### Calculated maximum gap near the Fermi level and change in volume per atom across point defects in crystals that contain phosphorus

We compute the maximum gap near the Fermi level and change in volume per atom of 9 point defects in crystals that contain phosphorus with PBEsol, using the unnamed plane-wave code, and collect the results in the table.

| crystal | crystal structure | defect | max. gap near the Fermi level (eV) | change in volume (%) |
|---|---|---|---|---|
| BaLiP | P-62m | 16.7% Se | 0.61 | 0.26 |
| Zn2Si2As3P | C2 | S-doped, cell of 32 atoms | 0.81 | 0.26 |
| Al2InP3 | P3m1 | Sn-doped, −2.4% biaxial strain in the (0001) plane, cell of 24 atoms | 0.90 | 0.49 |
| InP | wurtzite | As-doped, cell of 36 atoms | 0.58 | 0.59 |
| Al2AsP | Cm | Sn-doped, cell of 72 atoms | 0.69 | 0.72 |
| Na2Ge3P3 | C2/m | Sn-doped, cell of 48 atoms | 0.67 | 0.77 |
| BaCuSi2P3 | P2_1/m | Ag-doped, cell of 42 atoms | 0.34 | 0.91 |
| CaFeP2O7 | P-1 | As-doped, cell of 44 atoms | 0.57 | 1.18 |
| GaP | zinc blende | 12.5% Bi | 0.38 | 6.22 |

A larger change in volume per atom tends to go with a smaller maximum gap near the Fermi level in this set. One exception involves Sn-doped Al2AsP and BaLiP with 16.7% Se. The change in volume per atom of Sn-doped Al2AsP is larger (0.72 % against 0.26 %), but its maximum gap near the Fermi level is larger (0.69 eV against 0.61 eV).